## Computed minimum direct gaps of crystals that contain germanium

For 14 crystals that contain germanium we compute the minimum direct gaps with HSE03 in VASP. The table gives the values. A relaxation with PBEsol precedes these calculations and fixes the structures. The column for the mean atomic mass follows from each formula and needs no calculation.

```
crystal       structure  mean atomic mass (u)  minimum direct gap (eV)
GeTe          rock salt                 100.1                    0.267
SiGe7              P3m1                  67.1                    0.566
SiGe              P-3m1                  50.4                    0.638
SiGe              P-6m2                  50.4                    0.996
Si2Ge             I-4m2                  42.9                    1.021
TiPtGe     half-Heusler                 105.2                    2.395
Hf3Ge3N8             Pm                  61.8                    2.640
MgGeN2           Pna2_1                  31.2                    3.879
Ge2N2O               Cc                  37.9                    3.976
ScNbGe2O8           I-4                  34.3                    4.219
Si3Ge3N8             Pm                  29.6                    4.523
ZrGeO4           P4/nbm                  38.0                    5.138
YTaGe2O8          I-4m2                  45.3                    5.198
SiGeO4             P321                  27.5                    5.304
```

- The table shows a tendency for the mean atomic mass to decrease as the minimum direct gap increases.
- A comparison of YTaGe2O8 and MgGeN2 runs against this tendency. YTaGe2O8 has the larger minimum direct gap of the two (5.198 eV against 3.879 eV), while its mean atomic mass (45.3 u) is higher than that of MgGeN2 (31.2 u).
- A further exception appears for TiPtGe and SiGe (P-3m1). Although TiPtGe has the larger minimum direct gap, with 2.395 eV against 0.638 eV for SiGe (P-3m1), the calculation gives TiPtGe a mean atomic mass of 105.2 u, which is higher than the 50.4 u of SiGe (P-3m1).
- Among the crystals, SiGeO4 reaches the largest minimum direct gap with 5.304 eV, while GeTe shows the smallest minimum direct gap with 0.267 eV.
- The mean minimum direct gap is 4.767 eV among the 5 crystals that contain oxygen and 1.881 eV among the others.